**Calculated mean nearest-neighbour distance and work function of films that contain gold**

The table below lists the mean nearest-neighbour distance and work function of 9 films that contain gold, calculated with PBE in VASP 6.6.1.

```
crystal          crystal structure                     film  mean nearest-neighbour distance (Å)  work function (eV)
Mg3Ag3Au2(0001)                  –  10 Å, Mg at the surface                                2.884                4.15
ZnAu(110)                CsCl type                   11.2 Å                                2.750                4.84
AuSn4(001)                    Ccce                    6.6 Å                                2.743                4.02
YZn4Au(11-20)               P6/mmm                    6.6 Å                                2.727                4.07
ScAuGe(100)                 P4/nmm                    7.1 Å                                2.722                3.75
InCuAuSn(10-10)                  –   8 Å, In at the surface                                2.679                3.91
NiAu2Pd(110)                P4/mmm                    8.3 Å                                2.668                5.17
Al2Au(110)            antifluorite                    6.4 Å                                2.619                4.51
Cu2Au(11-20)             CdI2 type                    7.0 Å                                2.526                4.62
```

The largest work function in the table belongs to NiAu2Pd(110), at 5.17 eV. The smallest belongs to ScAuGe(100), at 3.75 eV. For these crystals, knowing the mean nearest-neighbour distance gives little indication of the work function. With values of 2.679 Å and 2.668 Å, InCuAuSn(10-10) and NiAu2Pd(110) hardly differ in mean nearest-neighbour distance. Their work function, however, is 3.91 eV and 5.17 eV respectively.